Here you find 10 films with (11-20) faces with their ionisation energy, band gap and electron affinity, all calculated with HSE06 using VASP. All calculations start from structures relaxed with another method, PBEsol.

```
crystal,crystal structure,film,ionisation energy (eV),band gap (eV),electron affinity (eV)
YAlO3(11-20),R-3c,10.5 Å,7.7,5.67,1.99
SnC(11-20),wurtzite,"5.3 Å, H-capped",5.6,3.92,1.63
NaBiS2(11-20),R-3m,4.0 Å,5.4,3.09,2.29
CuCl(11-20),wurtzite,9.3 Å,6.4,2.96,3.42
Y2Al5In3N10(11-20),–,"8 Å, Y at the surface",4.3,2.41,1.84
Na3LiS4(11-20),P-6m2,10.8 Å,4.8,2.27,2.57
AlSb(11-20),–,"11 Å, Sb at the surface",5.4,1.70,3.72
AlGaInP3(11-20),P3m1,9.9 Å,5.8,1.69,4.16
Si3SnC4(11-20),P3m1,6.4 Å,5.7,1.66,4.05
Al2BiAs(11-20),R3m,8.5 Å,5.0,1.19,3.81
```

A larger electron affinity tends to come with a smaller band gap here, although the pattern is not strict. Not every pair fits. The band gap of NaBiS2(11-20) is larger than that of Y2Al5In3N10(11-20) (3.09 eV against 2.41 eV), although the electron affinity of NaBiS2(11-20) is larger (2.29 eV against 1.84 eV). No crystal in the table has an electron affinity above that of AlGaInP3(11-20) (4.16 eV) or below that of SnC(11-20) (1.63 eV).